Crystals of three elements compared by maximum atomic spin moment, formation energy and density

We calculate the maximum atomic spin moment, formation energy and density of 10 crystals of three elements with PBEsol in GPAW 26.7.0 and collect the values in the table below.

```json
[
  {"crystal": "Mn3TeO6", "structure": "R-3", "max. spin moment of an atom (μB)": 4.329, "formation energy (eV/atom)": -1.22, "density (g/cm³)": 5.34},
  {"crystal": "MnFePd6", "structure": "Fm-3m", "max. spin moment of an atom (μB)": 3.682, "formation energy (eV/atom)": -0.14, "density (g/cm³)": 10.96},
  {"crystal": "Mn2ZnTe3", "structure": "P-3m1", "max. spin moment of an atom (μB)": 3.660, "formation energy (eV/atom)": -0.01, "density (g/cm³)": 7.05},
  {"crystal": "Fe3Co2Ni", "structure": "Cmmm", "max. spin moment of an atom (μB)": 2.660, "formation energy (eV/atom)": 0.01, "density (g/cm³)": 8.58},
  {"crystal": "Ti2FeS4", "structure": "spinel", "max. spin moment of an atom (μB)": 2.429, "formation energy (eV/atom)": -1.14, "density (g/cm³)": 3.85},
  {"crystal": "CsFeSb", "structure": "P4/nmm", "max. spin moment of an atom (μB)": 2.166, "formation energy (eV/atom)": -0.05, "density (g/cm³)": 4.74},
  {"crystal": "Mn2AsP", "structure": "P-6m2", "max. spin moment of an atom (μB)": 2.089, "formation energy (eV/atom)": -0.35, "density (g/cm³)": 6.58},
  {"crystal": "CoCuRu2", "structure": "Pmm2", "max. spin moment of an atom (μB)": 1.325, "formation energy (eV/atom)": 0.24, "density (g/cm³)": 10.97},
  {"crystal": "ZrFe6Si6", "structure": "P6/mmm", "max. spin moment of an atom (μB)": 1.202, "formation energy (eV/atom)": -0.59, "density (g/cm³)": 6.29},
  {"crystal": "GaMo4S8", "structure": "F-43m", "max. spin moment of an atom (μB)": 0.113, "formation energy (eV/atom)": -0.88, "density (g/cm³)": 5.20}
]
```

The formation energy ranges from -1.22 eV/atom for Mn3TeO6 to 0.24 eV/atom for CoCuRu2. In most pairs of crystals, the one with the higher density also has the higher formation energy. ZrFe6Si6 breaks the pattern relative to CsFeSb. Its density is higher (6.29 g/cm³ against 4.74 g/cm³), and still its formation energy is lower (-0.59 eV/atom against -0.05 eV/atom). A further counterexample comes from MnFePd6 and Mn2ZnTe3. The density of MnFePd6 (10.96 g/cm³) exceeds that of Mn2ZnTe3 (7.05 g/cm³), yet MnFePd6 has a formation energy of -0.14 eV/atom, which is lower than the -0.01 eV/atom of Mn2ZnTe3.